# Computed values for crystals that contain platinum: transverse speed of sound, density, Poisson's ratio and shear modulus

The following table gathers 13 crystals that contain platinum. For each of them, the transverse speed of sound, density, Poisson's ratio and shear modulus were obtained by calculation with EAM in LAMMPS.

```
crystal      structure  transverse speed of sound (km/s)  density (g/cm³)  Poisson's ratio  shear modulus (GPa)
AlAgPt2Mo12       P2/m                              3.15            10.70            0.302                  106
Fe7Pt            Im-3m                              2.88            10.55            0.314                   88
Co2Ni8PdPt          Pm                              2.50            10.69            0.338                   67
FeCoPt2           Pmmm                              1.94            16.32            0.374                   62
CoNiPt2           Pmmm                              1.92            16.53            0.375                   61
Co2Ni2PdPt3       Amm2                              2.01            15.03            0.372                   61
Fe2CoNi4Pt        Pmmm                              2.33            10.99            0.345                   60
Co2Ni2Pd3Pt       Amm2                              2.21            11.97            0.357                   59
FeCoNiPt        P4/mmm                              1.96            12.90            0.373                   49
Fe3NiPdPt         Pmm2                              1.98            11.73            0.368                   46
Fe2NiPt           Pmmm                              1.82            12.83            0.382                   43
Ag3Pt             Pmmm                              1.77            13.49            0.358                   42
Fe3CoPt3            Cm                              1.51            15.49            0.395                   35
```

A higher Poisson's ratio mostly goes together with a higher density in this table, although some crystals depart from this. One departure from the rule is found in Fe2NiPt, whose Poisson's ratio of 0.382 is higher than the 0.372 of Co2Ni2PdPt3, while its density of 12.83 g/cm³ is lower than the 15.03 g/cm³ of Co2Ni2PdPt3. FeCoPt2 and FeCoNiPt have nearly the same Poisson's ratio, 0.374 and 0.373, but clearly different density: 16.32 g/cm³ for FeCoPt2 and 12.90 g/cm³ for FeCoNiPt.